This table contains formation energy and elastic constant C12 of 16 crystals that contain magnesium. The values come from PBEsol calculations run in VASP.

\begin{tabular}{lrr}
\hline
crystal & formation energy (eV/atom) & C12 (GPa) \\
\hline
KMg2Ga (F-43m) & 0.1777 & 20 \\
MgCdSn2O6 (R3) & -1.8569 & 133 \\
Mg6TeSe3S2 (P3m1) & -1.1914 & 40 \\
Mg3Pb2As2O2 (I4/mmm) & -0.9796 & 65 \\
MgSiAs2 (P3m1) & -0.1093 & 54 \\
LiMgSn (half-Heusler) & -0.1299 & 28 \\
Mg2AlAuTe4 (I-42m) & -0.5154 & 40 \\
MgSiS3 (R-3) & -0.9031 & 66 \\
MgHgO2 (P3m1) & -1.4241 & 76 \\
MgBeSe2 (R-3m) & -0.7540 & 63 \\
MgZnO2 (P3m1) & -2.1006 & 115 \\
LiMgPtSn (F-43m) & -0.6907 & 84 \\
Mg6TeSO12 (R-3) & -2.1696 & 104 \\
Mg2HgTe3 (P3m1) & -0.5884 & 31 \\
Mg2SeS (P3m1) & -1.3071 & 45 \\
BaMgS2 (R-3m) & -1.6634 & 44 \\
\hline
\end{tabular}

The highest elastic constant C12 in the table belongs to MgCdSn2O6 (133 GPa), the lowest to KMg2Ga (20 GPa). A higher elastic constant C12 mostly goes with a lower formation energy in this table.

LiMgPtSn and BaMgS2 do not follow this tendency. LiMgPtSn has the higher elastic constant C12 (84 GPa against 44 GPa), but its formation energy is higher (-0.6907 eV/atom against -1.6634 eV/atom). The mean elastic constant C12 is 99 GPa among the 5 crystals that contain oxygen and 47 GPa among the rest.